For 6 crystals of space group Pmn2_1 that contain selenium, the static permittivity, maximum zone-centre phonon frequency without LO shift, formation energy and electronic permittivity were calculated with PBEsol. The calculations were run in VASP 6.6.1, and the results are collected in the table below.

```
crystal  static relative permittivity  max. phonon at Γ, no LO shift (cm⁻¹)  formation energy (eV/atom)  electronic relative permittivity
In2SeS                             21                                 291.4                      -0.496                             12.19
Ga2SeS                             12                                 366.4                      -0.524                              8.09
Zn2SeS                              9                                 320.1                      -0.728                              6.62
Al2SeS                             10                                 467.4                      -0.698                              6.59
Mg2TeSe                             8                                 293.0                      -1.006                              5.28
CdSeO4                              9                                 857.9                      -0.904                              3.67
```

Where the static permittivity is higher, the formation energy is mostly higher too. In the sequence Al2SeS 10, Ga2SeS 12, In2SeS 21, each replacement down the group raises the static permittivity.